VASP was used to calculate longitudinal speed of sound and Debye temperature at the PBEsol level for 15 crystals that contain mercury, and the table reports the values obtained.

| crystal | longitudinal speed of sound (km/s) | elastic Debye temperature (K) |
|---|---|---|
| MgHgS2 (P3m1) | 4.003 | 209.0 |
| Lu2HgS4 (spinel) | 3.897 | 215.5 |
| MgHgSn2As4 (I-4) | 3.809 | 216.6 |
| Zn3HgTe2Se2 (Pmm2) | 3.619 | 206.6 |
| CdHg2S3 (I-4m2) | 3.512 | 178.9 |
| ZnHg3Se4 (P-43m) | 3.198 | 166.3 |
| Hg5Se2S3 (I-4m2) | 3.157 | 154.6 |
| CdHg2Se3 (Cmc2_1) | 3.113 | 152.7 |
| HgPbSe2 (P4/mmm) | 3.091 | 174.2 |
| CdHgTeSe (Pmm2) | 3.075 | 151.8 |
| CdHg4Se5 (Imm2) | 3.067 | 151.8 |
| Hg4TeS3 (P3m1) | 3.037 | 147.8 |
| LaTlHg2 (Heusler) | 2.575 | 125.0 |
| KHgSe (C2/m) | 2.557 | 134.4 |
| SrHg2 (P6/mmm) | 2.461 | 141.4 |

Crystals with a higher longitudinal speed of sound mostly have a higher Debye temperature as well. Compare MgHgS2 (longitudinal speed of sound 4.003 km/s, Debye temperature 209.0 K) with MgHgSn2As4 (longitudinal speed of sound 3.809 km/s, Debye temperature 216.6 K). Here the crystal with the higher longitudinal speed of sound has the lower Debye temperature. Hg5Se2S3 and HgPbSe2 also run counter to the tendency. Of the two, Hg5Se2S3 has the higher longitudinal speed of sound (3.157 km/s versus 3.091 km/s), while its Debye temperature is lower (154.6 K versus 174.2 K). Splitting the table into the 5 crystals that contain sulfur and the remainder gives mean longitudinal speeds of sound of 3.521 km/s and 3.057 km/s, respectively.

Whether each of these crystals can actually be made is not determined by such calculations. Some are known only on paper.